Using FLEUR at the LDA level, I obtained the effective hole mass and minimum direct gap for 7 crystals that contain beryllium, as tabulated below. For the crystal structures, I relied on a prior relaxation performed with PBEsol. Unlike the other columns, the mean atomic mass requires no calculation and is derived from the formula alone.

```
crystal          hole mass (mₑ)  mean atomic mass (u)  minimum direct gap (eV)
BaBeTe2 (R-3m)              0.2                100.39                     0.93
BeCdSeS (P3m1)              0.4                 58.11                     1.70
BeCdSeS (R3m)               0.4                 58.11                     1.74
LiBeSb (P4/nmm)             0.2                 45.90                     0.87
Zn3BeS4 (P3m1)              0.5                 41.67                     2.46
Zn2BeS3 (P3m1)              0.4                 39.33                     2.64
ZnBeS2 (R3m)                0.5                 34.63                     3.11
```

- In general, the minimum direct gap is larger where the effective hole mass is larger, although the trend is not strict.
- Compare Zn3BeS4 and Zn2BeS3. The effective hole mass of Zn3BeS4 is larger (0.5 mₑ against 0.4 mₑ), but its minimum direct gap is smaller (2.46 eV against 2.64 eV), contrary to the tendency.
- In terms of minimum direct gap, ZnBeS2 (3.11 eV) and LiBeSb (0.87 eV) mark the two ends of the set.